## Drude plasma energy and elastic constant C33 across a set of crystals of space group P-4m2

None of the values in this table are measured. The Drude plasma energy and elastic constant C33 of these 10 crystals of space group P-4m2 come from PBEsol calculations carried out in the unnamed plane-wave code.

```
crystal	Drude plasma energy (eV)	C33 (GPa)
WSiC2	5.7	360
TaSiC2	4.7	340
WGeC2	5.9	333
VWC2	4.9	328
TaNbC2	5.7	318
Zr2GaSb3	3.8	198
Zr2AlSb3	3.7	189
In2Ni2SnSb	4.8	152
In2Cu2SnSb	6.6	108
In2Ag2SnSb	6.5	78
```

Knowing the elastic constant C33 of a crystal here tells you little about its Drude plasma energy. The Drude plasma energy runs from 3.7 eV for Zr2AlSb3 up to 6.6 eV for In2Cu2SnSb. Averaged over the 3 crystals that contain indium, the Drude plasma energy is 6.0 eV, compared with 4.9 eV for the remaining ones.